## Ionisation energy, electron affinity and band gap for a set of films with (10-10) faces that contain chlorine

Here we give the ionisation energy, electron affinity and band gap of 11 films with (10-10) faces that contain chlorine. The values come from HSE06@PBE calculations in GPAW. The crystal structures were relaxed beforehand with PBEsol.

| crystal | crystal structure | film | ionisation energy (eV) | electron affinity (eV) | band gap (eV) |
|---|---|---|---|---|---|
| LiAgCl2(10-10) | R-3m | 4.3 Å | 6.3 | 3.37 | 3.0 |
| AgCl(10-10) | wurtzite | 3.6 Å | 6.6 | 3.34 | 3.3 |
| Ba3ICl5(10-10) | – | 14 Å, I at the surface | 7.1 | 2.46 | 4.6 |
| KTlCl2(10-10) | P-3m1 | 7.5 Å | 6.8 | 2.15 | 4.6 |
| Ba3BrCl5(10-10) | – | 14 Å, Br at the surface | 7.8 | 2.08 | 5.7 |
| BaCl2(10-10) | – | 14 Å, Cl at the surface | 7.8 | 1.79 | 6.0 |
| Cs5RbCl6(10-10) | P-3m1 | 8.4 Å | 6.4 | 1.71 | 4.7 |
| Ba3Cl5F(10-10) | – | 14 Å, F at the surface | 7.8 | 1.57 | 6.2 |
| Li2HCl(10-10) | R-3m | 6.7 Å | 5.5 | 1.57 | 4.0 |
| CsRbCl2(10-10) | P-3m1 | 16.0 Å | 7.3 | 1.47 | 5.8 |
| Sr2MgH5Cl(10-10) | – | 9 Å, Cl at the surface | 4.7 | 1.35 | 3.3 |

Ba3Cl5F(10-10) has the largest band gap in the table, 6.2 eV. LiAgCl2(10-10) has the smallest, 3.0 eV. As a rule, the ionisation energy is higher where the band gap is larger. The rule does not always hold. Compare Cs5RbCl6(10-10) and Ba3ICl5(10-10): band gap 4.7 eV and 4.6 eV, ionisation energy 6.4 eV and 7.1 eV. Here the crystal with the larger band gap has the lower ionisation energy, against the trend. The mean band gap is 5.6 eV for the 4 crystals that contain barium, and 4.1 eV for the rest.